Table of substitution energy and distance to the site's neighbours for point defects in crystals that contain oxygen

Each of the 14 point defects in crystals that contain oxygen below is given with its substitution energy and distance to the site's neighbours. These were calculated with PET-OMat-S in UPET 0.3.1.

```
crystal     crystal structure                             defect  substitution energy (eV)  mean distance to neighbours (Å)
Li2SiO3                Cmc2_1         Ge-doped, cell of 36 atoms                     3.462                             1.78
Cu2GeO4              I4_1/amd         Ga-doped, cell of 28 atoms                     0.247                             1.88
TiO2                     Pnma         Nb-doped, cell of 24 atoms                     1.839                             1.96
GaInO3               P6_3/mmc         Zn-doped, cell of 30 atoms                     2.321                             2.06
GaAgO2                 Pna2_1         Pb-doped, cell of 32 atoms                     2.939                             2.22
MgZn2Cd2O5                R3m         Ag-doped, cell of 30 atoms                     2.590                             2.25
MgZn2O3                  P3m1         Au-doped, cell of 36 atoms                     6.939                             2.29
Mg4ZnO5                  R-3m         Sb-doped, cell of 40 atoms                     4.280                             2.33
In2O3                    R-3c         Hg-doped, cell of 30 atoms                     4.402                             2.38
AlBi3O6                    R3         Ge-doped, cell of 30 atoms                     0.968                             2.43
LaYAl2O6                  R32         Ba-doped, cell of 40 atoms                     3.305                             2.55
MgO2                     Pa-3         Ba-doped, cell of 48 atoms                     1.724                             2.57
SrHfO3                 I4/mcm         Ba-doped, cell of 40 atoms                     0.250                             2.85
Ca2CuBr2O2                  –  Te-doped, sheet, cell of 28 atoms                     2.623                             3.10
```

The distance to the site's neighbours does not follow the substitution energy in any clear way. The substitution energy ranges from 0.247 eV for Ga-doped Cu2GeO4 to 6.939 eV for Au-doped MgZn2O3.